The substitution energy, change in volume per atom and density of states near the Fermi level given here for 14 silicon-doped crystals are computed values. They come from PBEsol calculations carried out with VASP.

| crystal | crystal structure | defect | substitution energy (eV) | change in volume (%) | DOS within 0.4 eV of the Fermi level (states/eV per atom) |
|---|---|---|---|---|---|
| YAgGe | P-62m | Si-doped, cell of 27 atoms | 0.2 | -0.30 | 0.2 |
| MgAl2Cu | Cmcm | Si-doped, cell of 32 atoms | 0.2 | -0.76 | 0.3 |
| Al4In2As5P | P3m1 | Si-doped, cell of 36 atoms | 0.9 | -0.10 | 0.3 |
| Al2Pt | antifluorite | Si-doped, cell of 24 atoms | 0.3 | -0.66 | 0.4 |
| Al9CuAg2 | P4/mmm | Si-doped, cell of 48 atoms | 0.5 | -0.25 | 0.4 |
| MnAl12 | Im-3 | Si-doped, cell of 26 atoms | 0.2 | -0.66 | 0.3 |
| SnP | rock salt | Si-doped, cell of 32 atoms | 0.7 | 0.06 | 0.3 |
| Zr2Ga | I4/mcm | Si-doped, cell of 24 atoms | -1.0 | -0.55 | 0.9 |
| Al2CuRu | P4/mmm | Si-doped, cell of 32 atoms | 0.4 | -0.44 | 0.4 |
| V2AlC | P6_3/mmc | Si-doped, cell of 32 atoms | -0.2 | -0.98 | 0.5 |
| WMoC | I-4m2 | Si-doped, cell of 30 atoms | 3.8 | 3.20 | 0.4 |
| TiTaAl6 | P4/mmm | Si-doped, cell of 32 atoms | -0.1 | -0.80 | 0.3 |
| Cr2AlC | P6_3/mmc | Si-doped, cell of 32 atoms | 0.0 | -0.84 | 0.9 |
| TiMoCN | P3m1 | Si-doped, cell of 32 atoms | 2.1 | 3.40 | 0.5 |

Of all crystals listed, Si-doped TiMoCN has the largest change in volume per atom (3.40 %). Si-doped V2AlC has the smallest change in volume per atom (-0.98 %). In this table, substitution energy and change in volume per atom mostly rise together. A few crystals may depart from this. The trend does not hold for Si-doped MgAl2Cu and Si-doped Zr2Ga. Si-doped MgAl2Cu has a higher substitution energy than Si-doped Zr2Ga (0.2 eV and -1.0 eV). Its change in volume per atom of -0.76 % is still smaller than the -0.55 % of Si-doped Zr2Ga. Si-doped Al2Pt and Si-doped YAgGe likewise depart from the tendency. Of the two, Si-doped Al2Pt has the higher substitution energy (0.3 eV against 0.2 eV). Its change in volume per atom (-0.66 %) is still smaller than that of Si-doped YAgGe (-0.30 %). The mean change in volume per atom is -0.61 % for the 9 crystals that contain aluminium. It is 1.16 % for all other crystals listed. Only neutral defects are included. Their energies assume that atoms are exchanged with the pure elements.